The volume per atom and lattice parameter c of crystals of space group P-42m that contain antimony from calculation

The table lists the calculated volume per atom and lattice parameter c of 11 crystals of space group P-42m that contain antimony, obtained with PBEsol in VASP. Mean atomic masses are obtained from the formulas alone and are not results of the calculations.

| crystal | volume per atom (Å³) | mean atomic mass (u) | c (Å) |
|---|---|---|---|
| CdHg5Sb4 | 30.76 | 160.24 | 6.7448 |
| Mg5CdSb4 | 29.03 | 72.10 | 6.6690 |
| AlGaIn2Sb4 | 31.67 | 101.67 | 6.3408 |
| AlGa2InSb4 | 30.19 | 96.04 | 6.2398 |
| Al2GaInSb4 | 30.37 | 90.69 | 6.2270 |
| Al4Bi2SbAs | 28.80 | 90.32 | 6.1448 |
| In4SbAsP2 | 28.29 | 89.74 | 6.1104 |
| Al4SbAsN2 | 16.62 | 41.58 | 5.8314 |
| Al4SbAsP2 | 23.09 | 45.82 | 5.6996 |
| Al2GaSbN4 | 12.49 | 37.68 | 4.6678 |
| AlGa2SbN4 | 12.77 | 43.03 | 4.6439 |

The lattice parameter c ranges from 4.6439 Å for AlGa2SbN4 to 6.7448 Å for CdHg5Sb4. A larger volume per atom mostly goes with a larger lattice parameter c.

Compared with Mg5CdSb4, Al2GaInSb4 has the larger volume per atom (30.37 Å³ against 29.03 Å³), yet its lattice parameter c is smaller, at 6.2270 Å against 6.6690 Å. The mean lattice parameter c is 5.0477 Å for the 3 crystals that contain nitrogen and 6.2720 Å for the others.